# Calculated lattice parameter c and volume per atom of crystals of space group Pmc2_1 that contain silicon

For 11 crystals of space group Pmc2_1 that contain silicon, the lattice parameter c and volume per atom were calculated with UPET 0.3.1 at the PET-MAD-S 1.6 level and are given in the table. The mean atomic mass given in the table is obtained from the formula, not from the calculations.

| crystal | mean atomic mass (u) | c (Å) | volume per atom (Å³) |
|---|---|---|---|
| ZrSiC2 | 35.8 | 4.999 | 13.1 |
| ScVSi2 | 38.0 | 6.664 | 15.3 |
| Si3Ge | 39.2 | 6.412 | 20.8 |
| ScVSiGe | 49.2 | 6.814 | 15.9 |
| TiPdSi2 | 52.6 | 6.250 | 14.7 |
| LaTiSi2 | 60.7 | 7.146 | 21.3 |
| HfCo2MoSi2 | 74.7 | 6.172 | 13.2 |
| VIrSi2 | 74.8 | 5.804 | 13.3 |
| NiPtSi2 | 77.5 | 5.396 | 13.4 |
| ZrHfSi2 | 81.5 | 7.073 | 17.3 |
| PtIrSi2 | 110.9 | 5.502 | 14.7 |

The lattice parameter c is largest for LaTiSi2 (7.146 Å) and smallest for ZrSiC2 (4.999 Å). There is a tendency for the lattice parameter c to be larger in crystals whose volume per atom is larger.

This does not hold for Si3Ge and ScVSiGe: Si3Ge has the larger volume per atom of the two, 20.8 Å³ compared with 15.9 Å³, while its lattice parameter c of 6.412 Å is smaller than the 6.814 Å of ScVSiGe. NiPtSi2 and HfCo2MoSi2 form another exception. Although NiPtSi2 has a larger volume per atom than HfCo2MoSi2 (13.4 Å³ and 13.2 Å³), the lattice parameter c of NiPtSi2 (5.396 Å) is smaller than that of HfCo2MoSi2 (6.172 Å). ZrSiC2 and HfCo2MoSi2 differ little in volume per atom (13.1 Å³ against 13.2 Å³) but clearly in lattice parameter c (4.999 Å against 6.172 Å).